**Calculated ionisation energy, electron affinity and band gap for films with (11-20) faces**

I calculated the ionisation energy, electron affinity and band gap of 11 films with (11-20) faces with LDA in CP2K, and the results are in the table below. The relaxation of the structures was done separately, with PBE, before these calculations.

```json
[
  {"crystal": "Tl3ICl2(11-20)", "crystal structure": "P-6m2", "film": "9.2 Å", "ionisation energy (eV)": 5.58, "electron affinity (eV)": 3.160, "band gap (eV)": 2.416},
  {"crystal": "InAlSb2(11-20)", "crystal structure": "P3m1", "film": "6.8 Å", "ionisation energy (eV)": 5.12, "electron affinity (eV)": 4.606, "band gap (eV)": 0.517},
  {"crystal": "YAlO3(11-20)", "crystal structure": "R-3c", "film": "10.6 Å", "ionisation energy (eV)": 6.84, "electron affinity (eV)": 2.969, "band gap (eV)": 3.867},
  {"crystal": "Si3SnC4(11-20)", "crystal structure": "P3m1", "film": "6.4 Å", "ionisation energy (eV)": 5.38, "electron affinity (eV)": 4.715, "band gap (eV)": 0.659},
  {"crystal": "SiSn(11-20)", "crystal structure": "P3m1", "film": "6.4 Å, H-capped", "ionisation energy (eV)": 4.81, "electron affinity (eV)": 3.556, "band gap (eV)": 1.257},
  {"crystal": "Cu3Ag2BrCl4(11-20)", "crystal structure": "R3m", "film": "5.9 Å", "ionisation energy (eV)": 5.81, "electron affinity (eV)": 4.521, "band gap (eV)": 1.290},
  {"crystal": "MgZnO2(11-20)", "crystal structure": "R3m", "film": "4.9 Å", "ionisation energy (eV)": 5.76, "electron affinity (eV)": 3.875, "band gap (eV)": 1.887},
  {"crystal": "AlGaIn2N4(11-20)", "crystal structure": "P3m1", "film": "6.7 Å", "ionisation energy (eV)": 5.82, "electron affinity (eV)": 4.872, "band gap (eV)": 0.953},
  {"crystal": "YAlN2(11-20)", "crystal structure": "R3m", "film": "3.4 Å", "ionisation energy (eV)": 3.55, "electron affinity (eV)": 2.224, "band gap (eV)": 1.329},
  {"crystal": "AlP(11-20)", "crystal structure": "wurtzite", "film": "11.7 Å", "ionisation energy (eV)": 5.91, "electron affinity (eV)": 4.074, "band gap (eV)": 1.835},
  {"crystal": "Al2AsP(11-20)", "crystal structure": "R3m", "film": "9.9 Å", "ionisation energy (eV)": 5.57, "electron affinity (eV)": 4.714, "band gap (eV)": 0.858}
]
```

The smallest electron affinity belongs to YAlN2(11-20), at 2.224 eV. The largest belongs to AlGaIn2N4(11-20), at 4.872 eV. Crystals with a larger electron affinity mostly have a smaller band gap.

This does not hold for AlGaIn2N4(11-20) and InAlSb2(11-20). Although AlGaIn2N4(11-20) has a larger electron affinity, 4.872 eV against 4.606 eV, its band gap of 0.953 eV is larger than the 0.517 eV of InAlSb2(11-20). Of Tl3ICl2(11-20) and YAlN2(11-20), Tl3ICl2(11-20) has the larger electron affinity, 3.160 eV to 2.224 eV, and still its band gap (2.416 eV) is larger than that of YAlN2(11-20) (1.329 eV). So this pair breaks the tendency too.